This table covers 13 crystals that contain oxygen. For each crystal it gives elastic constant C13 and elastic constant C33. The values come from SevenNet-0 calculations run in SevenNet.

| crystal | C13 (GPa) | C33 (GPa) |
|---|---|---|
| Cs2Ga2SO3 (R-3m) | 26.96 | 81.5 |
| HfSnCO (R3m) | 10.44 | 84.4 |
| NdY2ClO4 (P4/mmm) | 21.21 | 91.9 |
| Rb2Sn2O5 (P4/mmm) | 31.31 | 95.4 |
| Ba3HfO5 (I4/mcm) | 44.26 | 104.6 |
| CaLi2MgP2O8 (P-3) | 51.50 | 134.8 |
| La2LuYO6 (P3m1) | 78.35 | 145.6 |
| MgCoO2 (P3m1) | 91.93 | 167.3 |
| ScZnInO4 (R3m) | 91.92 | 202.3 |
| ScZn3InO6 (R3m) | 87.30 | 207.1 |
| TiAl2BiO6 (R3) | 87.58 | 214.8 |
| ZrHfSnO6 (P3m1) | 181.26 | 235.9 |
| La2AlBiO6 (P4/mmm) | 78.98 | 256.5 |

The elastic constant C33 is highest for La2AlBiO6 (256.5 GPa) and lowest for Cs2Ga2SO3 (81.5 GPa). The elastic constant C33 and the elastic constant C13 mostly rise together. Where the elastic constant C33 is higher, the elastic constant C13 is usually higher too. Compare La2AlBiO6 with MgCoO2. The elastic constant C33 is 256.5 GPa for La2AlBiO6 and 167.3 GPa for MgCoO2, so it is higher for La2AlBiO6. The elastic constant C13 is 78.98 GPa for La2AlBiO6 and 91.93 GPa for MgCoO2, which is lower for La2AlBiO6.